**Crystals that contain selenium and their calculated mean nearest-neighbour distance and density**

The mean nearest-neighbour distance and density of the 7 crystals that contain selenium in the following table are calculated values, obtained with PBE as implemented in GPAW. The column of mean atomic masses is taken from the formulas and does not come from the calculations.

| crystal | structure | mean nearest-neighbour distance (Å) | density (g/cm³) | mean atomic mass (u) |
|---|---|---|---|---|
| Hg6SeS5 | P3m1 | 2.61 | 7.2 | 120.2 |
| ScPbSe2 | P4/mmm | 2.94 | 6.7 | 102.5 |
| Zn2Cd2HgSe3S2 | Cm | 2.50 | 5.5 | 85.7 |
| AlInSe3 | R3c | 2.59 | 5.3 | 75.7 |
| Ga2Se3 | R-3c | 2.57 | 5.6 | 75.3 |
| KNaSe | Pnma | 3.08 | 2.7 | 47.0 |
| K4SeS4 | P-43m | 2.77 | 2.2 | 40.4 |

At one end of the range stands Hg6SeS5, whose density of 7.2 g/cm³ is the highest in the table, and at the other end K4SeS4, with 2.2 g/cm³. The mean atomic mass and the density tend to rise together: where the mean atomic mass is higher, the density is mostly higher too. Zn2Cd2HgSe3S2 and Ga2Se3 go against this: Zn2Cd2HgSe3S2 has the higher mean atomic mass of the two (85.7 u against 75.3 u), yet its density is lower (5.5 g/cm³ against 5.6 g/cm³). All densities here follow from the relation density = mean atomic mass / volume per atom, where a mass in u and a volume in Å³ give g/cm³ once the ratio is multiplied by 1.6605.